Calculated volume per atom, band gap and elastic constant C13 of crystals that contain zinc

We report calculated volume per atom, band gap and elastic constant C13 for 9 crystals that contain zinc. Calculations used PBEsol in the unnamed code.

| crystal | structure | volume per atom (Å³) | band gap (eV) | C13 (GPa) |
|---|---|---|---|---|
| ZrZn4As2P2 | P4/mmm | 19.20 | 0.0 | 52.01 |
| Ti2Zn | P6_3/mmc | 15.54 | 0.0 | 63.88 |
| HfZn3Al3 | R-3m | 17.65 | 0.0 | 41.12 |
| ZnCdHgSe3 | P3m1 | 26.38 | 0.0 | 38.89 |
| ZnNiRu2 | P4/mmm | 12.63 | 0.0 | 210.16 |
| MgZnCuO3 | P3m1 | 11.59 | 0.0 | 96.13 |
| Zn4TeSe3 | R3m | 23.71 | 0.5 | 35.65 |
| ZnCd3SeS3 | R3m | 24.01 | 1.0 | 44.04 |
| Zn2TeSe | I-42d | 25.00 | 1.2 | 46.02 |

A higher elastic constant C13 is mostly accompanied by a smaller volume per atom. Zn2TeSe deviates from this trend: its elastic constant C13 (46.02 GPa) exceeds that of HfZn3Al3 (41.12 GPa), yet its volume per atom (25.00 Å³) is larger than that of HfZn3Al3 (17.65 Å³). Mean elastic constant C13: 41.15 GPa for the 4 crystals that contain selenium, 92.66 GPa for the rest. The elastic constant C13 of ZnNiRu2, 210.16 GPa, is the maximum of the set. The minimum, 35.65 GPa, belongs to Zn4TeSe3. The synthesisability of these crystals is outside the scope of such calculations. Some have not been prepared and are known only theoretically.